### Band gaps of crystals of space group I4/mmm: calculated values

The band gaps of 7 crystals of space group I4/mmm were obtained from TASK calculations performed with GPAW and are collected in the table. The crystal structures had been relaxed beforehand with PBEsol. The mean atomic mass is not a result of the calculations but follows directly from the chemical formula.

| crystal | band gap (eV) | mean atomic mass (u) |
|---|---|---|
| Pb4As2O | 0.0 | 142 |
| Ba2TiO4 | 2.6 | 55 |
| Ba2HfO4 | 4.8 | 74 |
| Ba2ZrO4 | 4.2 | 61 |
| TiPb2O4 | 2.0 | 75 |
| Ba3TeO2 | 2.4 | 95 |
| Ba2PbO4 | 2.1 | 78 |

The extremes of the band gap are given by Ba2HfO4 with 4.8 eV at the upper end and by Pb4As2O with 0.0 eV at the lower end. Crystals with a larger band gap tend to have a lower mean atomic mass. Ba2HfO4 goes against this: its band gap is larger than that of Ba2TiO4 (4.8 eV against 2.6 eV), yet its mean atomic mass is higher (74 u against 55 u). Averaged over the 3 crystals that contain lead, the band gap is 1.4 eV. For the remaining crystals, the average is 3.5 eV.